## Computed band gaps for a set of crystals of four elements

For 15 crystals of four elements, the band gaps given below were obtained from DD-RSH-CAM calculations performed with VASP 6.6.1. Prior to these calculations, the geometries were relaxed with HSE06. Unlike the other columns, the mean atomic mass is determined by the formula alone and is not a result of the calculations.

\begin{tabular}{lrrr}
\hline
crystal & structure & band gap (eV) & mean atomic mass (u) \\
\hline
Ba2ZrSnO6 & Fm-3m & 7.358 & 58 \\
TaVBi2O8 & P2/c & 4.938 & 65 \\
Ag4WMoO8 & F-43m & 4.649 & 60 \\
SrMnWO6 & P312 & 4.648 & 47 \\
NbAlPb2O6 & Fm-3m & 4.545 & 63 \\
Ba2TaBiO6 & C2/m & 4.250 & 76 \\
CaNbNO2 & P4mm & 4.135 & 36 \\
HfCd4SiO8 & P2/m & 3.593 & 56 \\
Ba2NbGaO6 & P4/mmm & 3.081 & 53 \\
Zn2AlAgSe4 & I-42m & 2.575 & 73 \\
Zn2GaAgSe4 & I-42m & 2.096 & 78 \\
NbAg3Te3Se & R3m & 2.025 & 110 \\
ZnCdSi2As4 & I-4 & 1.568 & 67 \\
GaBAsP & R3m & 1.305 & 47 \\
Zr2HfSiC4 & P3m1 & 1.278 & 55 \\
\hline
\end{tabular}

In the present data, the band gap gives no reliable indication of the mean atomic mass. The band gap is largest for Ba2ZrSnO6 (7.358 eV) and smallest for Zr2HfSiC4 (1.278 eV). Separating the 9 crystals that contain oxygen from the others gives mean values of the band gap of 4.577 eV and 1.808 eV, respectively.